# Data on crystals of space group P3m1: Debye temperature and elastic constant C13

Calculations with PBEsol in Quantum ESPRESSO provided the Debye temperature and elastic constant C13 for the 15 crystals of space group P3m1 in the following table.

| crystal | elastic Debye temperature (K) | C13 (GPa) |
|---|---|---|
| Ag2ICl | 98.0 | 30 |
| Cd6Te3Se2S | 167.2 | 34 |
| MgHgSe2 | 170.5 | 35 |
| Cd2HgS3 | 196.1 | 44 |
| MgZnHgS3 | 241.2 | 44 |
| ScAgS2 | 271.4 | 65 |
| YScN2 | 457.0 | 97 |
| GaAlP2 | 466.2 | 42 |
| Sc2AlInN4 | 471.6 | 122 |
| NbMoN | 476.2 | 236 |
| Sc2AlN3 | 558.2 | 100 |
| B3SbAs2 | 584.8 | 40 |
| InB2N3 | 711.9 | 115 |
| Al4PN3 | 715.0 | 95 |
| YScAlN3 | 730.6 | 98 |

Of all entries, YScAlN3 has the highest Debye temperature (730.6 K) and Ag2ICl the lowest (98.0 K). In general, a higher elastic constant C13 goes with a higher Debye temperature in this table, though not in every case. This does not hold for YScN2 and B3SbAs2. The elastic constant C13 of YScN2 is higher (97 GPa against 40 GPa), while its Debye temperature is lower (457.0 K against 584.8 K). Averaged over the 7 crystals that contain nitrogen, the Debye temperature is 588.6 K, compared with 274.4 K for the rest. A close match in elastic constant C13 does not mean a close match in Debye temperature: YScN2 and YScAlN3 have 97 GPa and 98 GPa, but 457.0 K and 730.6 K.